# Calculated mean nearest-neighbour distance and density of states near the Fermi level of films with (100) faces

For 12 films with (100) faces we computed the mean nearest-neighbour distance and density of states near the Fermi level at the r2SCAN level in VASP. The results are given in the following table.

```
crystal          crystal structure    film  mean nearest-neighbour distance (Å)  DOS within 0.2 eV of the Fermi level (states/eV per atom)
Pt2SiGe(100)                  Pmma   4.9 Å                               2.4418                                                      0.148
Co3Ni2Si10(100)               C2/m  10.9 Å                               2.2708                                                      0.349
AlCuAg(100)                   I4mm   6.3 Å                               2.5361                                                      0.383
ZrCuSiAs(100)               P4/nmm   3.6 Å                               2.4708                                                      0.403
Al4CuRu(100)                  I422  11.9 Å                               2.4784                                                      0.434
Zr2HfTi3N6(100)               C2/m   9.3 Å                               2.0945                                                      0.435
TaWMoSi6(100)                 Fmm2   9.1 Å                               2.5557                                                      0.525
ZrTiSi3Ge(100)                  C2   6.5 Å                               2.5340                                                      0.548
Ni2Cu5(100)                   C2/m  12.4 Å                               2.4594                                                      0.592
LaRhGe3(100)                  I4mm   4.4 Å                               2.6106                                                      0.639
RuMo(100)                       C2  10.5 Å                               2.5648                                                      0.992
TaW(100)                      Cmmm   4.8 Å                               2.6424                                                      1.048
```

Looking at the density of states near the Fermi level, TaW(100) comes out on top with 1.048 states/eV per atom, and Pt2SiGe(100) comes last with 0.148 states/eV per atom. There is a tendency for a higher density of states near the Fermi level to come with a larger mean nearest-neighbour distance, with some exceptions. One exception is Ni2Cu5(100) compared with AlCuAg(100): Ni2Cu5(100) has the higher density of states near the Fermi level of the two (0.592 states/eV per atom against 0.383 states/eV per atom), yet its mean nearest-neighbour distance is smaller (2.4594 Å against 2.5361 Å). The 5 crystals that contain silicon have a mean density of states near the Fermi level of 0.395 states/eV per atom, compared with 0.646 states/eV per atom for the others.